Below you find the densities of states near the Fermi level for 7 crystals of space group C2/m that contain nitrogen. The numbers are calculated values. We used PBEsol in SIESTA 5.4.2. The geometry of each crystal was relaxed earlier, using PBE. The column for mean atomic mass needs no calculation. The formula gives it directly.

| crystal | mean atomic mass (u) | DOS within 0.2 eV of the Fermi level (states/eV per atom) |
|---|---|---|
| ScBN2 | 21 | 0.13 |
| Ti5C2N3 | 31 | 0.35 |
| Hf3TiN4 | 80 | 0.37 |
| Zr4TiN5 | 48 | 0.37 |
| Ti4CN3 | 31 | 0.37 |
| Zr2TiNbN4 | 47 | 0.38 |
| Zr3Hf3N4 | 87 | 0.42 |

The highest density of states near the Fermi level belongs to Zr3Hf3N4 (0.42 states/eV per atom). The lowest density of states near the Fermi level belongs to ScBN2 (0.13 states/eV per atom). Crystals with a higher mean atomic mass tend to have a higher density of states near the Fermi level as well. Hf3TiN4 and Zr2TiNbN4 break the pattern. Hf3TiN4 has the higher mean atomic mass, at 80 u against 47 u. Its density of states near the Fermi level, 0.37 states/eV per atom, is lower than the 0.38 states/eV per atom of Zr2TiNbN4. The 3 crystals that contain zirconium have a mean density of states near the Fermi level of 0.39 states/eV per atom. For the others the mean is 0.30 states/eV per atom.